This table covers 14 crystals with the antifluorite structure. For each crystal it gives the Fermi velocity and lattice parameter a. The values come from calculations with PBEsol in VASP 6.6.1.

```
crystal	mean Fermi velocity (×10⁵ m/s)	a (Å)
Be2B	9.63	4.557
Fe2P	3.40	5.155
Ni2Si	4.43	5.255
Al2Ni	8.99	5.632
Pd2Si	5.60	5.658
Pt2Si	5.06	5.679
Al2Ir	8.46	5.848
Al2Pt	9.98	5.896
Ga2Pd	10.95	5.900
Ir2Sb	9.90	6.004
Mg2Ni	7.66	6.073
In2Ni	9.78	6.130
Mg2Pd	10.10	6.249
Cd2Au	11.29	6.449
```

No crystal in the table has a Fermi velocity above that of Cd2Au, which is 11.29 ×10⁵ m/s. No crystal has one below that of Fe2P, which is 3.40 ×10⁵ m/s. As a rule, a higher Fermi velocity goes with a larger lattice parameter a in this table. Not every pair follows the trend. For Be2B, the Fermi velocity is 9.63 ×10⁵ m/s and the lattice parameter a is 4.557 Å. For Pt2Si, they are 5.06 ×10⁵ m/s and 5.679 Å. So Be2B has the higher Fermi velocity but the smaller lattice parameter a. Averaged over the 3 crystals that contain silicon, the Fermi velocity is 5.03 ×10⁵ m/s. Averaged over the others, it is 9.10 ×10⁵ m/s. A similar Fermi velocity does not mean a similar lattice parameter a. Be2B and In2Ni show this. Their Fermi velocities are 9.63 ×10⁵ m/s and 9.78 ×10⁵ m/s, their lattice parameters a 4.557 Å and 6.130 Å.